The table lists the change in volume per atom, distance to the site's neighbours and maximum atomic spin moment of 11 point defects in crystals that contain gallium, calculated with r2SCAN in VASP 6.6.1.

```
crystal	crystal structure	defect	change in volume (%)	mean distance to neighbours (Å)	max. spin moment of an atom (μB)
YSc2GaN4	Pmmm	Si-doped, cell of 32 atoms	5.5	2.511	0.10
Al2GaInN4	I-4	Zn-doped, cell of 32 atoms	1.0	2.010	0.15
YGa2N3	P3m1	Zn-doped, cell of 24 atoms	0.5	2.076	0.17
GaAlN2	P3m1	Pb-doped, cell of 36 atoms	3.4	2.241	0.20
GaInN2	R3m	C-doped, cell of 28 atoms	0.7	2.085	0.24
ZnAlGaS4	I-4	Bi-doped, cell of 35 atoms	4.8	2.756	0.32
Sr6GaN5	P6_3/mcm	C-doped, cell of 24 atoms	1.1	1.956	0.35
GaCuSe2	I-42d	Mo-doped, cell of 32 atoms	0.4	2.447	0.83
Ti2GaCuO6	R3	Co-doped, cell of 40 atoms	-0.2	2.105	2.20
GaN	zinc blende	12.5% Cr	0.6	1.959	2.86
AlGa5N6	R3	10% Fe	0.3	1.972	3.90
```

There is a tendency for the change in volume per atom to be smaller in crystals whose maximum atomic spin moment is larger. C-doped Sr6GaN5 has a larger maximum atomic spin moment than Zn-doped YGa2N3 (0.35 μB against 0.17 μB), but its change in volume per atom is larger (1.1 % against 0.5 %). The same kind of exception occurs for Bi-doped ZnAlGaS4 and Zn-doped Al2GaInN4. Although Bi-doped ZnAlGaS4 has the larger maximum atomic spin moment of the two (0.32 μB against 0.15 μB), its change in volume per atom is larger: 4.8 % against 1.0 %. Si-doped YSc2GaN4 has the largest change in volume per atom (5.5 %) and Co-doped Ti2GaCuO6 the smallest (−0.2 %).